### Crystals that contain selenium: formation energy, minimum direct gap and density

Here we collect calculated formation energy, minimum direct gap and density for 11 crystals that contain selenium. The calculations used r2SCAN+rVV10 and were run in the unnamed code.

```
crystal           formation energy (eV/atom)  minimum direct gap (eV)  density (g/cm³)
Se2C (Pbcn)                           0.6869                     2.31            3.238
Se2C (Pna2_1)                         0.6825                     2.50            3.223
GeSe (Pnma)                          −0.2133                     1.02            5.294
Ga2Se3 (Pnma)                        −0.5904                     1.56            4.835
WSe2 (R3m)                           −0.6125                     1.70            9.132
ZnPbSe2 (P6_3mc)                     −0.6328                     1.58            6.667
GaSe (P6_3mc)                        −0.6766                     1.44            5.027
Pb3Se2S (Immm)                       −0.6939                     0.57            8.013
Sc2Ge2Te4Se (Cm)                     −0.8382                     1.16            5.471
Hf2TiSe6 (P-3m1)                     −1.4515                     0.38            6.697
ZrHf2Se6 (P-3m1)                     −1.5548                     1.38            6.711
```

Of all the crystals listed, Se2C (Pbcn) has the highest formation energy, at 0.6869 eV/atom. The lowest value belongs to ZrHf2Se6, at −1.5548 eV/atom. Crystals with a higher formation energy mostly have a larger minimum direct gap as well, though this is a tendency and not a strict rule. Compare GeSe with ZnPbSe2. Although GeSe has the higher formation energy (−0.2133 eV/atom versus −0.6328 eV/atom), its minimum direct gap of 1.02 eV is smaller than the 1.58 eV of ZnPbSe2.